The table below lists the band gap, energy above the bulk and mean nearest-neighbour distance of 16 single layers, all calculated with PBE+D3 in SIESTA.

| crystal | band gap (eV) | energy above the bulk (J/m²) | mean nearest-neighbour distance (Å) |
|---|---|---|---|
| Sb2S3 | 0.767 | 0.383 | 2.75 |
| SiS2 | 3.134 | 0.295 | 2.16 |
| GeSnSb4Te8 | 0.225 | 0.450 | 3.01 |
| CaCdCl4 | 4.260 | 0.260 | 2.69 |
| Ga2In2Se3S | 1.639 | 0.302 | 2.56 |
| GaS | 2.586 | 0.337 | 2.37 |
| Bi2Sb2Te3Se3 | 0.788 | 0.426 | 2.94 |
| SnO | 2.423 | 0.374 | 2.19 |
| Sb2TeSeS | 0.949 | 0.468 | 2.90 |
| Sn4Se3S5 | 0.983 | 0.368 | 2.65 |
| BiSb3Te3Se3 | 0.787 | 0.383 | 2.91 |
| ZnIn2S4 | 0.000 | 0.704 | 2.45 |
| BiSbTe2Se | 0.851 | 0.474 | 3.01 |
| InBi2SbTe6 | 0.403 | 0.400 | 3.05 |
| InAgI4 | 0.695 | 0.247 | 2.97 |
| MgCl2 | 6.278 | 0.222 | 2.54 |

At one end of the range stands MgCl2, whose band gap of 6.278 eV is the largest in the table, and at the other end ZnIn2S4, with 0.000 eV. In general, a higher energy above the bulk goes along with a smaller band gap in this set. The tendency does not hold for every pair. SnO has the higher energy above the bulk (0.374 J/m² against 0.247 J/m² for InAgI4), yet its band gap of 2.423 eV is larger than that of InAgI4, at 0.695 eV. Averaged over the 7 entries that contain antimony, the band gap is 0.681 eV, compared with 2.444 eV for the rest.